Computed elastic constant C33 and formation energy of crystals of space group P3m1

Calculations with PBE in VASP gave the elastic constant C33 and formation energy of 9 crystals of space group P3m1, which are listed in the table.

| crystal | C33 (GPa) | formation energy (eV/atom) |
|---|---|---|
| Mg3Zn2CdO6 | 167.5 | −1.9572 |
| Mg3Zn2CdSe6 | 84.8 | −0.9499 |
| Cd2TeSe | 66.6 | −0.5210 |
| Al3AsPN | 199.8 | −0.4927 |
| Cd2HgS3 | 85.8 | −0.4622 |
| Al3NiCu | 271.6 | −0.4268 |
| Ga3AlAs4 | 139.5 | −0.3706 |
| ZnCd2HgTe4 | 69.4 | −0.3633 |
| Al2SbAs | 120.9 | −0.2812 |

No clear connection between the formation energy and the elastic constant C33 appeared in these data. The 3 crystals that contain zinc had a mean formation energy of −1.0901 eV/atom, the others one of −0.4258 eV/atom.